Computed distance to the site's neighbours, substitution energy and change in volume per atom for a set of gallium-doped crystals

Every value in the table below is a calculated one: UPET was used with PET-OMat-S to obtain the distance to the site's neighbours, substitution energy and change in volume per atom of 14 gallium-doped crystals.

| crystal | crystal structure | defect | mean distance to neighbours (Å) | substitution energy (eV) | change in volume (%) |
|---|---|---|---|---|---|
| MoSiC2 | P-4m2 | Ga-doped, cell of 32 atoms | 2.0819 | -0.91 | -0.091 |
| SrAl2Si2 | P-3m1 | Ga-doped, cell of 30 atoms | 2.5477 | 0.19 | 0.081 |
| NaAlSi | P4/nmm | Ga-doped, cell of 24 atoms | 2.6878 | 0.18 | 0.214 |
| LiAg2 | P-3m1 | Ga-doped, cell of 27 atoms | 2.8322 | -0.13 | 0.302 |
| Mg3Zn2O5 | Immm | Ga-doped, cell of 50 atoms | 2.0677 | 0.63 | 0.485 |
| FeCoNi | I4mm | Ga-doped, cell of 27 atoms | 2.5464 | -0.55 | 0.500 |
| Si2GeSn | Pmm2 | Ga-doped, −2.4% biaxial strain in the (001) plane, cell of 32 atoms | 2.5103 | -0.04 | 0.664 |
| SiGe | I-4m2 | Ga-doped, cell of 30 atoms | 2.4437 | 0.20 | 0.674 |
| Co | hcp | Ga-doped, cell of 36 atoms | 2.5259 | -0.40 | 0.716 |
| Si5PbC6 | Cm | Ga-doped, cell of 24 atoms | 2.0589 | 1.56 | 1.574 |
| SiGe3O8 | C2/m | Ga-doped, cell of 48 atoms | 1.9670 | 3.75 | 1.909 |
| Mg2ZnO3 | Immm | Ga-doped, cell of 30 atoms | 2.1396 | 1.31 | 2.023 |
| SiO2 | R32 | Ga-doped, cell of 27 atoms | 1.8433 | 5.25 | 3.733 |
| Na2MgC2O6 | R-3 | Ga-doped, cell of 44 atoms | 1.7682 | 2.42 | 4.888 |

As a rule, though not without exceptions, the crystals whose change in volume per atom is larger also have a higher substitution energy. Ga-doped FeCoNi and Ga-doped SrAl2Si2 are an example that does not fit. Although the change in volume per atom of Ga-doped FeCoNi is larger (0.500 %, versus 0.081 % for Ga-doped SrAl2Si2), its substitution energy is lower (-0.55 eV, versus 0.19 eV). Ga-doped Na2MgC2O6 stands out with the largest change in volume per atom in the table (4.888 %), while the smallest change in volume per atom belongs to Ga-doped MoSiC2 (-0.091 %). If we separate out the 5 crystals that contain oxygen, their change in volume per atom averages 2.608 %, against 0.515 % for the others.